Here are calculated values for 10 crystals that contain sulfur, covering effective electron mass, effective hole mass and band gap, obtained with LAK using VASP. Before these calculations, all structures had been relaxed with PBEsol. The mean atomic mass column comes straight from the chemical formula rather than from the calculations.

| crystal | electron mass (mₑ) | mean atomic mass (u) | hole mass (mₑ) | band gap (eV) |
|---|---|---|---|---|
| LiAgCS3 (Cc) | 1.967 | 37.2 | 1.09 | 1.3 |
| Hf2Se3S (C2) | 1.104 | 104.3 | 2.10 | 2.1 |
| Li4Sc2BiSbS8 (P-1) | 0.920 | 44.1 | 0.51 | 1.5 |
| ScZn2CuS4 (I-42m) | 0.755 | 45.9 | 1.34 | 1.9 |
| LiLu4AlS8 (F-43m) | 0.436 | 70.7 | 0.65 | 2.0 |
| LiLu4InS8 (F-43m) | 0.318 | 77.0 | 0.62 | 1.7 |
| TiSnS4 (Imma) | 0.301 | 49.1 | 0.33 | 0.5 |
| Cu4SO (P-43m) | 0.216 | 50.4 | 0.46 | 1.6 |
| NaBiS2 (Cmmm) | 0.172 | 74.0 | 0.97 | 1.6 |
| Cd4Te2SeS (Pmm2) | 0.126 | 102.0 | 0.27 | 1.2 |

There is a general tendency for the effective electron mass to be larger where the effective hole mass is larger, with some exceptions. This does not hold for NaBiS2 and Li4Sc2BiSbS8: the effective hole mass of NaBiS2 is larger (0.97 mₑ compared with 0.51 mₑ), but its effective electron mass is smaller, 0.172 mₑ against 0.920 mₑ. Of all the entries, LiAgCS3 shows the largest effective electron mass (1.967 mₑ) and Cd4Te2SeS the smallest (0.126 mₑ).